# Minimum direct gap, electron affinity and ionisation energy for a set of single layers

In the following table, 14 single layers are compared by their minimum direct gap, electron affinity and ionisation energy, each value calculated with rSCAN in GPAW 26.7.0. Relaxed structures were taken from a prior step with PBE.

```
crystal,minimum direct gap (eV),electron affinity (eV),ionisation energy (eV)
TiSnS4,0.977,6.482,6.79
HfSnS4,1.330,6.351,7.01
NbIrS4,0.595,5.098,5.41
PtSnS4,1.941,5.056,6.52
HfTeSe,0.972,4.808,4.98
As2Se3,1.050,4.566,5.43
Bi2Se3,1.498,4.525,5.92
Bi2Te3,1.449,4.525,5.72
Sb2Se3,1.077,4.473,5.43
Bi3SbTe6,1.303,4.469,5.53
Sb2Te3,1.043,4.373,5.23
CaCdCl4,4.702,3.880,8.52
ZnCdCl4,4.641,3.703,8.34
MgCdCl4,4.787,3.648,8.42
```

A tendency can be seen for the minimum direct gap to be larger in crystals whose ionisation energy is higher. Against this trend, TiSnS4 has a higher ionisation energy than Bi3SbTe6 (6.79 eV and 5.53 eV), but a minimum direct gap that is smaller, 0.977 eV as opposed to 1.303 eV. Averaged over the 3 crystals that contain cadmium, the minimum direct gap is 4.710 eV. For the remaining crystals the mean is 1.203 eV. The minimum direct gap spans from 0.595 eV for NbIrS4 up to 4.787 eV for MgCdCl4.